**Calculated density of states near the Fermi level and mean nearest-neighbour distance of films with (001) faces**

Listed below are 13 films with (001) faces with their density of states near the Fermi level and mean nearest-neighbour distance, as obtained from PBE calculations in GPAW.

| crystal | crystal structure | film | DOS within 0.2 eV of the Fermi level (states/eV per atom) | mean nearest-neighbour distance (Å) |
|---|---|---|---|---|
| Ge3Sn4(001) | C2/m | 12.3 Å | 0.44 | 2.874 |
| Pt(001) | fcc | 21.8 Å | 1.94 | 2.791 |
| Nb(001) | bcc | 13.2 Å | 1.10 | 2.791 |
| Au2Mo3(001) | – | 8 Å, Au at the surface | 0.96 | 2.765 |
| NbW(001) | P2_1/m | 21.2 Å | 0.77 | 2.735 |
| AlIn2As3(001) | – | 8 Å, In at the surface | 0.43 | 2.652 |
| TaNbWGe6(001) | – | 14 Å, W at the surface | 0.52 | 2.600 |
| ZrNi(001) | – | 8 Å, Ni at the surface | 0.95 | 2.573 |
| PdGe(001) | – | 10 Å, Ge at the surface | 0.52 | 2.518 |
| CoWP(001) | Pnma | 10.1 Å | 0.65 | 2.264 |
| HfTaNbC3(001) | – | 10 Å, Nb at the surface | 0.36 | 2.216 |
| TaC(001) | rock salt | 9.0 Å | 0.33 | 2.143 |
| LaB12(001) | Fm-3m | 7.6 Å | 0.42 | 1.761 |

Crystals with a higher density of states near the Fermi level tend to have a larger mean nearest-neighbour distance as well. One deviation is found for ZrNi(001) and Ge3Sn4(001). The density of states near the Fermi level is 0.95 states/eV per atom for ZrNi(001) and 0.44 states/eV per atom for Ge3Sn4(001), while the mean nearest-neighbour distance is 2.573 Å and 2.874 Å, so the mean nearest-neighbour distance of ZrNi(001) is smaller despite its higher density of states near the Fermi level.